Listed here are 10 films with (0001) faces together with their net spin moment per atom, density of states near the Fermi level, mean nearest-neighbour distance and work function, each obtained from a PBE calculation in VASP.

```
crystal         crystal structure                     film  net moment per atom (μB)  DOS within 0.2 eV of the Fermi level (states/eV per atom)  mean nearest-neighbour distance (Å)  work function (eV)
Fe4Co(0001)                  R-3m                    4.1 Å                     2.603                                                        0.9                               2.3023               3.770
Fe3Ni2(0001)                    –   8 Å, Fe at the surface                     1.968                                                        1.4                               2.3497               3.795
Fe3Re(0001)              P6_3/mmc                    4.0 Å                     0.598                                                        1.3                               2.3930               5.057
Co(0001)                        –  12 Å, Co at the surface                     1.663                                                        0.9                               2.4304               4.925
Mn3Ge(0001)              P6_3/mmc                    4.2 Å                     1.757                                                        1.2                               2.4779               4.587
CoCu2(0001)                 P-3m1                   12.7 Å                     0.527                                                        0.9                               2.5201               4.849
Al3Fe2(0001)                    –  12 Å, Fe at the surface                     1.002                                                        1.1                               2.6024               4.781
Mn3Sn(0001)              P6_3/mmc                    4.3 Å                     2.530                                                        1.1                               2.6577               4.246
CrMo2Sn6(0001)                  –   7 Å, Mo at the surface                     0.522                                                        0.8                               2.8255               4.252
LaSm2(0001)                     –   9 Å, Sm at the surface                     4.524                                                        5.5                               3.7584               2.865
```

- At 4.524 μB, the net spin moment per atom of LaSm2(0001) is the largest listed here. The smallest value, 0.522 μB, is that of CrMo2Sn6(0001).
- In general, the work function tends to be smaller where the net spin moment per atom is larger, though not in every case.
- For Co(0001) (net spin moment per atom 1.663 μB, work function 4.925 eV) and CrMo2Sn6(0001) (net spin moment per atom 0.522 μB, work function 4.252 eV), the tendency fails: the larger net spin moment per atom belongs to Co(0001), yet its work function is larger.